The elastic constants C44 of 11 crystals that contain zirconium appear in the table that follows. They come from calculations with PET-OMAD-S, carried out in UPET. The mean atomic mass is not a result of the calculations. It follows directly from the chemical formula.

```
crystal                    C44 (GPa)  mean atomic mass (u)
Zr3Hg (Pm-3n)                  42.74                   119
Zr2Al3Tl3 (P-4m2)              33.87                   110
Zr2TaGe2 (P4/mbm)              92.22                   102
ZrSn3S8 (R-3m)                 23.62                    59
Zr5Al2C3 (R-3m)                84.16                    55
Zr5MoN6 (P-6m2)               124.51                    53
ZrFe2Si2 (I4/mmm)              96.31                    52
ZrSnO3 (cubic perovskite)      52.14                    52
CaZrPN (R3m)                   89.53                    44
ZrH2 (I4/mmm)                  22.99                    31
ZrZnH6 (R-3m)                  29.77                    20
```

Looking down the elastic constant C44 column, the values run from 22.99 GPa for ZrH2 up to 124.51 GPa for Zr5MoN6. Knowing the elastic constant C44 of a crystal in this table tells us little about its mean atomic mass.